**Table of volume per atom, band gap, effective hole mass and effective electron mass: crystals of space group R3 that contain nitrogen**

The table lists volume per atom, band gap, effective hole mass and effective electron mass for 8 crystals of space group R3 that contain nitrogen, calculated with r2SCAN in VASP.

```
crystal      volume per atom (Å³)  band gap (eV)  hole mass (mₑ)  electron mass (mₑ)
AlB5N6                       6.60          5.771            0.74                 0.4
AlGa5N6                     11.26          2.715            0.50                 0.2
Hf3Si3N8                    11.60          3.200            1.92                 0.9
ScGa5N6                     11.91          2.592            0.57                 0.2
Ga5InN6                     12.07          1.745            0.44                 0.2
ScAlGa3InN6                 12.35          2.210            0.57                 0.2
Ga2InN3                     12.77          1.193            0.34                 0.1
Zn2Ge2N3Cl3                 14.68          1.651            1.37                 0.2
```

The volume per atom is largest for Zn2Ge2N3Cl3, at 14.68 Å³, and smallest for AlB5N6, at 6.60 Å³. Crystals with a larger volume per atom mostly have a smaller band gap. Compare Hf3Si3N8 with AlGa5N6. With 11.60 Å³, Hf3Si3N8 has the larger volume per atom (against 11.26 Å³), yet its band gap of 3.200 eV is larger than the 2.715 eV of AlGa5N6.